**Mean nearest-neighbour distance, formation energy and density of states near the Fermi level across crystals that contain vanadium**

In this section we look at 7 crystals that contain vanadium, whose mean nearest-neighbour distance, formation energy and density of states near the Fermi level were calculated with SG4 in VASP and are given in the table below.

\begin{tabular}{lrrr}
\hline
crystal & mean nearest-neighbour distance (Å) & formation energy (eV/atom) & DOS within 0.2 eV of the Fermi level (states/eV per atom) \\
\hline
ZrTaV2Ge2 (P4mm) & 2.5979 & -0.62 & 0.43 \\
V2GeC (P6\_3/mmc) & 2.1643 & -0.61 & 0.66 \\
HfTaV2Ge2 (P4mm) & 2.5923 & -0.60 & 0.40 \\
V2GeC (R3m) & 2.1607 & -0.59 & 0.66 \\
TiTaV2Ge2 (P4mm) & 2.5616 & -0.58 & 0.45 \\
TaV2MoGe2 (P4mm) & 2.5524 & -0.34 & 0.75 \\
V5Ir (Cmmm) & 2.5329 & -0.32 & 0.78 \\
\hline
\end{tabular}

The table suggests that the density of states near the Fermi level generally follows the formation energy: crystals whose formation energy is higher mostly have a density of states near the Fermi level that is higher too. The tendency does not hold for TiTaV2Ge2 and V2GeC (P6_3/mmc). With a higher formation energy (-0.58 eV/atom against -0.61 eV/atom), TiTaV2Ge2 still has a lower density of states near the Fermi level (0.45 states/eV per atom against 0.66 states/eV per atom). If we separate out the 4 crystals that contain tantalum, their mean density of states near the Fermi level comes to 0.51 states/eV per atom, compared with 0.70 states/eV per atom for the others.